**Table of calculated formation energy and volume per atom for crystals of space group I-42m**

We calculated the formation energy and volume per atom of 17 crystals of space group I-42m using SevenNet-l3i5 as implemented in SevenNet 0.13.0, and the results are collected in the following table. Unlike the other columns, the mean atomic mass was obtained from the formula rather than from the calculations.

```
crystal     formation energy (eV/atom)  volume per atom (Å³)  mean atomic mass (u)
Hg4TeS3                          -0.12                 29.24                   128
MgAg2GeTe4                       -0.28                 33.01                   103
Ag2AuAsO4                        -0.45                 15.37                    69
MgZnHg2Se4                       -0.57                 28.08                   101
SrCaPb2S6                        -0.82                 28.01                    73
Hf3SnS8                          -1.07                 20.99                    76
Na3NbO8                          -1.29                 13.60                    24
LiScRu2O6                        -1.53                 11.08                    35
SrCaRu2O6                        -1.76                 12.18                    43
CsYSn2O6                         -1.88                 14.06                    56
ScZr2AuO6                        -2.56                 13.04                    52
KLaNb2O6                         -2.65                 13.42                    46
Ba6SiGeO10                       -2.67                 17.71                    60
NaScTi2O6                        -2.89                 10.90                    26
CaHfAl2O6                        -3.05                  9.91                    37
LuScAl2O6                        -3.17                  9.77                    37
LaYSc2O6                         -3.42                 13.04                    41
```

Across the table, the volume per atom generally follows the mean atomic mass: where the mean atomic mass is higher, the volume per atom is usually larger too. Not all pairs follow the trend. For SrCaRu2O6, the mean atomic mass is higher than for Na3NbO8 (43 u against 24 u), while the volume per atom of SrCaRu2O6 (12.18 Å³) is smaller than that of Na3NbO8 (13.60 Å³).

The 12 crystals that contain oxygen have a mean volume per atom of 12.84 Å³, while the remaining ones average 27.87 Å³. Among the crystals in the table, MgAg2GeTe4 has the largest volume per atom (33.01 Å³), whereas LuScAl2O6 has the smallest (9.77 Å³).